This entry recorded the minimum direct gap, ionisation energy and electron affinity of 15 films that contain sulfur. All values were calculated at the HSE06@PBE level with GPAW 26.7.0. The crystal structures had been relaxed beforehand with PBEsol.

```
crystal            crystal structure                    film  minimum direct gap (eV)  ionisation energy (eV)  electron affinity (eV)
BaPbS2(11-20)                   R-3m                   6.5 Å                     1.24                   3.990                    2.75
PbS(001)                   rock salt                   8.8 Å                     1.40                   4.686                    3.28
HfSnS4(100)                     P2_1                  12.4 Å                     1.43                   7.024                    5.66
Hf3Sn3Se2S10(110)                  –  8 Å, Se at the surface                     1.64                   6.613                    4.97
SnS2(001)                      Fd-3m                   5.2 Å                     2.32                   6.601                    4.30
Pb2SeS(100)                   P4/nmm                   4.3 Å                     2.38                   5.256                    3.01
Ga2SeS2(010)                      Cc                  13.1 Å                     2.49                   6.674                    4.23
BaCaS2(11-20)                   R-3m                   6.3 Å                     2.51                   4.351                    1.84
InBiS3(010)                   P2_1/m                   7.7 Å                     2.62                   6.085                    3.60
Mg2ZnS3(11-20)                 P-3m1                   7.3 Å                     2.66                   5.998                    3.34
CdS(110)                 zinc blende                   6.2 Å                     2.68                   6.511                    3.83
Na3AsS4(001)                   I-43m                  17.5 Å                     2.69                   6.663                    3.98
NaBiSeS(11-20)                   R3m                   4.1 Å                     3.06                   5.367                    2.45
Zn2Cd2TeS3(11-20)                  –  8 Å, Te at the surface                     3.12                   6.463                    3.34
LiGaS2(100)                   Pmn2_1                  17.1 Å                     3.30                   6.724                    3.54
```

Crystals with a higher ionisation energy tended to have a larger electron affinity as well. Compared with SnS2(001), LiGaS2(100) had a higher ionisation energy, 6.724 eV against 6.601 eV, but a smaller electron affinity, 3.54 eV against 4.30 eV, contrary to the tendency.

A mean electron affinity of 4.98 eV was found for the 3 crystals that contain tin, compared with 3.27 eV for the remainder. The largest electron affinity was calculated for HfSnS4(100), at 5.66 eV, and the smallest electron affinity for BaCaS2(11-20), at 1.84 eV.